**Crystals that contain oxygen: calculated minimum direct gap, mean nearest-neighbour distance and effective electron mass**

The table lists the minimum direct gap, mean nearest-neighbour distance and effective electron mass of 17 crystals that contain oxygen, which we calculate with rSCAN in VASP.

```
crystal,minimum direct gap (eV),mean nearest-neighbour distance (Å),electron mass (mₑ)
Ba4CdO5 (I4/m),2.64,2.5437,0.42
La5AlO9 (P3m1),3.27,2.3048,0.91
LaInO3 (P3m1),2.09,2.2580,0.31
Ba2ZrSnO6 (P4/mmm),3.28,2.2401,0.33
CsO (Immm),2.17,2.2267,0.57
SrHfO3 (cubic perovskite),4.67,2.2194,0.48
BaSrZr2O6 (Imm2),4.09,2.2014,0.67
Ba2LaSbO6 (R-3),4.87,2.1877,0.66
Na2AlGaO4 (C2/m),4.98,2.0418,0.37
TaAlGe2O6 (P4/mmm),1.56,2.0091,0.27
ZnO (zinc blende),1.14,1.9735,0.18
CdGeO3 (R-3c),1.75,1.9724,0.21
ZrGeO4 (Cmmm),1.92,1.9397,0.40
HfGeO4 (Cmmm),2.23,1.9338,0.37
Mg2In2CdSiO8 (Cm),2.01,1.9238,0.30
Si2GeO6 (C222),5.33,1.6218,0.54
Na2MgC2O6 (R-3),5.31,1.5454,1.22
```

As a tendency, the table pairs a larger minimum direct gap with a larger effective electron mass. The tendency does not hold for Na2AlGaO4 and CsO. Although Na2AlGaO4 has the larger minimum direct gap of the two, 4.98 eV against 2.17 eV, its effective electron mass of 0.37 mₑ is smaller than the 0.57 mₑ of CsO. The effective electron mass is largest for Na2MgC2O6, at 1.22 mₑ, and smallest for ZnO, at 0.18 mₑ. The minimum direct gap of Si2GeO6 is 5.33 eV and that of Na2MgC2O6 is 5.31 eV, almost the same, yet the effective electron mass differs clearly, 0.54 mₑ against 1.22 mₑ.